**Table of formation energy and volume per atom for crystals of four elements**

For 11 crystals of four elements, formation energy and volume per atom were calculated with PBEsol using CP2K 2026.2 and are tabulated below.

```
crystal      structure  formation energy (eV/atom)  volume per atom (Å³)
HfSnPb2O6         P4mm                       -1.98                14.085
ScGaGeO           R-3m                       -1.27                16.439
Hf3Rh3SiGe2        P-6                       -0.92                15.991
Zr6FeTeS           P-6                       -0.73                19.399
Zn4CdSe2S3         R3m                       -0.71                21.846
La2ZnGaNi8       P-6m2                       -0.36                14.487
AlGa2InAs4        Amm2                       -0.28                24.672
Bi3SbTe5Se          Cm                       -0.23                32.966
GeSnTeSe        P4/mmm                       -0.20                27.654
GeSb2Te2Se2       Imm2                       -0.10                29.704
Ge2SnPb5C2         R3m                        0.87                25.886
```

A larger volume per atom tends to go with a higher formation energy, with some exceptions. Compared with Ge2SnPb5C2, Bi3SbTe5Se has the larger volume per atom (32.966 Å³ against 25.886 Å³), yet its formation energy of -0.23 eV/atom is lower than the 0.87 eV/atom of Ge2SnPb5C2. At 0.87 eV/atom, the formation energy of Ge2SnPb5C2 is the highest formation energy in the table. At -1.98 eV/atom, that of HfSnPb2O6 is the lowest formation energy.